For 16 crystals of four elements, the table shows the formation energy and minimum direct gap. These were obtained from r2SCAN calculations in VASP.

```
crystal      structure  formation energy (eV/atom)  minimum direct gap (eV)
Al2GaBSb4           Cm                        0.00                      0.4
Al2InSbP2         Imm2                       -0.45                      0.6
ZnCdPbSe3         P3m1                       -0.63                      1.7
Cs2SiI5Br         I4mm                       -1.17                      0.6
NaScPBr            R3m                       -1.50                      2.6
Cs2GeSnCl6          Pm                       -1.58                      3.9
ScCuSn2O6         Amm2                       -1.76                      0.5
LiLaSb2O7        I-4m2                       -2.14                      0.8
Mg2GeSnO6           Cc                       -2.22                      2.9
KYBr2Cl2           R3m                       -2.30                      4.6
BaCaSn2O6         Amm2                       -2.44                      2.7
Ba4SrSn5O15     P4/mmm                       -2.50                      2.2
LiSiBO4            I-4                       -2.81                      7.9
LaScGa2O6        I-42m                       -2.85                      3.6
Sc3AlCd2O8        R-3m                       -3.01                      3.1
ZrHf2SiO8          R3m                       -3.26                      2.9
```

- As a tendency, the formation energy is lower in crystals whose minimum direct gap is larger. This does not hold for every pair.
- Cs2GeSnCl6 does not fit the pattern when set beside Ba4SrSn5O15. Its minimum direct gap is larger (3.9 eV against 2.2 eV). Its formation energy is higher (-1.58 eV/atom against -2.50 eV/atom).
- The minimum direct gap averages 0.6 eV over the 3 crystals that contain antimony. Over the rest it averages 3.0 eV.